Table of calculated volume per atom and density for crystals of three elements

For 9 crystals of three elements, the volume per atom and density given in the table were obtained from PBEsol calculations performed with SIESTA. The mean atomic mass requires no calculation, as it is fixed by the chemical formula.

```
crystal            volume per atom (Å³)  mean atomic mass (u)  density (g/cm³)
Hf3CN2 (P6_322)                   11.74                  95.9             13.6
TiTaCo6 (P4/mmm)                  11.31                  72.8             10.7
TaAlNi2 (Heusler)                 12.92                  81.3             10.5
Al2Ni5Pt (R-3m)                   11.75                  67.8              9.6
Co2PdS4 (spinel)                  15.16                  50.4              5.5
SrNb2O6 (P4/mmm)                  13.71                  41.0              5.0
Cs2ClF (P4/mmm)                   34.39                  80.1              3.9
La2Mg7Cd (C222)                   26.34                  56.0              3.5
Na3PS4 (P-42_1c)                  20.88                  28.5              2.3
```

A lower density is mostly found in crystals whose volume per atom is larger. Not all pairs follow the trend. For Cs2ClF, the volume per atom is larger than for Na3PS4 (34.39 Å³ against 20.88 Å³), while the density of Cs2ClF (3.9 g/cm³) is higher than that of Na3PS4 (2.3 g/cm³).

The mean atomic mass accounts for the order of the densities. With 80.1 u against 28.5 u, the atoms of Cs2ClF are heavier than those of Na3PS4, which makes Cs2ClF the denser crystal despite its larger volume per atom. The largest volume per atom in the table is found for Cs2ClF, at 34.39 Å³, and the smallest for TiTaCo6, at 11.31 Å³.